For 12 sheets that contain zirconium I calculated the in-plane Young's modulus and mean nearest-neighbour distance with SevenNet-l3i5, using SevenNet, and collected the results in the table below.

| crystal | in-plane Young's modulus (N/m) | mean nearest-neighbour distance (Å) |
|---|---|---|
| ZrHf2Se3S3 | 57 | 2.60 |
| Zr3SnS8 | 54 | 2.58 |
| ZrHf2S6 | 66 | 2.56 |
| ZrHfI2N2 | 100 | 2.46 |
| ZrHf2Se4S2 | 55 | 2.61 |
| ZrSe2 | 50 | 2.72 |
| ZrTeSe | 43 | 2.78 |
| ZrS2 | 62 | 2.58 |
| ZrHf2SeS5 | 63 | 2.57 |
| ZrHfBr2N2 | 109 | 2.40 |
| ZrHf2Se6 | 52 | 2.69 |
| ZrTe2 | 32 | 2.93 |

Looking down the columns, crystals with a higher in-plane Young's modulus usually show a smaller mean nearest-neighbour distance. For ZrHf2Se3S3 and Zr3SnS8, the in-plane Young's modulus is 57 N/m and 54 N/m, and the mean nearest-neighbour distance is 2.60 Å and 2.58 Å. Here the crystal with the higher in-plane Young's modulus has the larger mean nearest-neighbour distance, against the tendency. The mean nearest-neighbour distance ranges from 2.40 Å for ZrHfBr2N2 up to 2.93 Å for ZrTe2.